### A comparison of maximum atomic spin moment and band gap on the k-point mesh across crystals that contain oxygen

This table summarises the maximum atomic spin moment and band gap on the k-point mesh of 13 crystals that contain oxygen. The values are not measured but were calculated with r2SCAN in VASP 6.6.1. The geometries were not optimised in this step, having previously been relaxed with PBE+U. Zero stands for any gap under 0.1 eV. It should be kept in mind that the mean atomic mass is determined by the formula, not by the calculations.

```
crystal             mean atomic mass (u)  max. spin moment of an atom (μB)  gap on the k-point mesh (eV)
Na7Cr5O12 (C2/m)                    25.5                               2.9                           0.0
Li2MnSbO4 (Pmn2_1)                  31.8                               4.4                           0.0
BaCr2O5 (C2/m)                      40.2                               2.8                           0.0
Ba3NiRuO7 (I4mm)                    57.0                               1.6                           0.0
Ti2Mn2ZnO8 (Cmce)                   30.7                               3.7                           0.2
Zn2Cr3SbO8 (C2/m)                   38.3                               2.9                           0.4
TiVO3 (R3c)                         29.4                               2.3                           0.7
V3Pb2O9 (Cc)                        50.8                               1.0                           0.8
Mn2Cd3O7 (I4/mmm)                   46.6                               2.8                           0.9
CaV3CoO10 (P-1)                     27.5                               2.9                           1.1
MgV2O5 (Cmcm)                       25.8                               1.0                           1.4
Sr3Mn2O6 (R-3c)                     42.6                               4.4                           1.5
MnMoO4 (P2/c)                       35.8                               4.5                           1.6
```

Within this set of crystals, the band gap on the k-point mesh does not appear to depend on the maximum atomic spin moment in any systematic way. The mean band gap on the k-point mesh is 0.1 eV among the 3 crystals that contain chromium and 0.8 eV among those that do not.